Calculated band gaps for crystals of space group Pm that contain tin

This table covers band gaps for 8 crystals of space group Pm that contain tin. The numbers come from calculations. They were run in GPAW 26.7.0 with RPBE. The structures came from an earlier relaxation. That relaxation used PBE. The mean atomic mass comes straight from the chemical formula. It is not part of the calculations.

| crystal | band gap (eV) | mean atomic mass (u) |
|---|---|---|
| Si4GeSnN8 | 2.716 | 29.7 |
| SiGeSn2O8 | 1.293 | 38.8 |
| MgSnO2 | 1.740 | 43.8 |
| CuSnO2 | 0.000 | 53.6 |
| ZnSnO2 | 0.824 | 54.0 |
| CdSnO2 | 0.163 | 65.8 |
| Si4GeSn3 | 0.000 | 67.6 |
| Ge4Sn2Te4SeS | 0.559 | 95.8 |

Compare the band gap with the mean atomic mass. Crystals with a larger band gap mostly have a lower mean atomic mass. This is a tendency, not a rule. An exception is Ge4Sn2Te4SeS compared with CuSnO2. Its band gap is larger: 0.559 eV versus 0.000 eV. Its mean atomic mass is higher: 95.8 u versus 53.6 u. RPBE tends to underestimate band gaps. Measured values are usually larger.